Point defects in crystals that contain sulfur compared by change in volume per atom and distance to the site's neighbours

Each row is one of 9 point defects in crystals that contain sulfur, with its calculated change in volume per atom and distance to the site's neighbours. The method was r2SCAN+D3(BJ), and the program was the unnamed code.

\begin{tabular}{lrrrr}
\hline
crystal & crystal structure & defect & change in volume (\%) & mean distance to neighbours (Å) \\
\hline
ZnCd5Te5S & P3m1 & Cu-doped, cell of 36 atoms & -2.0 & 2.4903 \\
Bi2S2O & P4/nmm & 5\% Sb & -0.3 & 2.1637 \\
NbS2 & CdI2 type & Ta-doped, cell of 27 atoms & 0.2 & 2.4473 \\
Zr2TeSe2S & P3m1 & Bi-doped, cell of 36 atoms & 0.3 & 2.9749 \\
NbSn2Se3S3 & P3m1 & Cl-doped, cell of 36 atoms & 1.0 & 2.7593 \\
WSeS & C2/m & Sb-doped, cell of 24 atoms & 1.5 & 2.7627 \\
NbS3 & P-1 & 25\% Zr & 2.0 & 2.6244 \\
HfS2 & CdI2 type & Bi-doped, cell of 27 atoms & 2.7 & 3.0258 \\
TaS2 & P6\_3/mmc & Te-doped, cell of 24 atoms & 3.1 & 2.7961 \\
\hline
\end{tabular}

Crystals with a larger distance to the site's neighbours tend to have a larger change in volume per atom. One exception is Bi-doped Zr2TeSe2S. Its distance to the site's neighbours is larger than that of NbS3 with 25% Zr, 2.9749 Å against 2.6244 Å. Yet its change in volume per atom is smaller, 0.3 % against 2.0 %. Averaged over the 3 crystals that contain selenium, the distance to the site's neighbours is 2.8323 Å. Over all other crystals it is 2.5913 Å. The largest distance to the site's neighbours belongs to Bi-doped HfS2 (3.0258 Å), and the smallest distance to the site's neighbours to Bi2S2O with 5% Sb (2.1637 Å).